Density of states near the Fermi level and work function of selected films with (111) faces

All values below are calculated results, not measurements: density of states near the Fermi level and work function of 10 films with (111) faces, obtained with r2SCAN using GPAW. Geometries come from an earlier relaxation with PBE.

```
crystal,crystal structure,film,DOS within 0.2 eV of the Fermi level (states/eV per atom),work function (eV)
GaInAu(111),–,"7 Å, In at the surface",0.4,3.96
NbZn3(111),Cu3Au type,4.5 Å,0.8,4.30
AlAg(111),–,"10 Å, Al at the surface",0.4,4.26
Be2B(111),antifluorite,10.6 Å,0.3,4.54
Cu3Pd2(111),–,"10 Å, Pd at the surface",0.4,5.17
Au(111),fcc,9.6 Å,0.3,5.21
Ag(111),fcc,9.6 Å,0.3,4.44
Pd(111),fcc,18.2 Å,2.1,5.21
TiH2(111),fluorite,23.0 Å,0.6,4.07
Cu(111),fcc,16.8 Å,0.3,4.79
```

Knowing the density of states near the Fermi level of a crystal here tells you little about its work function.